## Films with (10-10) faces and their electron affinity and band gap

This table covers electron affinity and band gap for 6 films with (10-10) faces. The numbers come from calculations. They were run in CP2K 2026.2 with PBE+D4. A separate method was used for the structures. They were relaxed with PBEsol first.

| crystal | crystal structure | film | electron affinity (eV) | band gap (eV) |
|---|---|---|---|---|
| SiC(10-10) | P6_3mc | 5.3 Å, H-capped | 1.71 | 3.393 |
| ZnTe(10-10) | wurtzite | 14.8 Å | 3.42 | 1.641 |
| GaN(10-10) | wurtzite | 5.5 Å | 3.75 | 1.944 |
| ZnS(10-10) | P6_3mc | 10.9 Å | 4.07 | 1.009 |
| BP(10-10) | wurtzite | 13.8 Å | 4.49 | 0.544 |
| ZnO(10-10) | wurtzite | 8.4 Å | 4.76 | 1.084 |

- There is an inverse trend here. Where the electron affinity is larger, the band gap is mostly smaller.
- Not every pair fits. GaN(10-10) has the larger electron affinity, 3.75 eV compared with 3.42 eV for ZnTe(10-10). Its band gap, 1.944 eV, is larger than the 1.641 eV of ZnTe(10-10).
- ZnO(10-10) has the largest electron affinity in the table, at 4.76 eV. SiC(10-10) has the smallest, at 1.71 eV.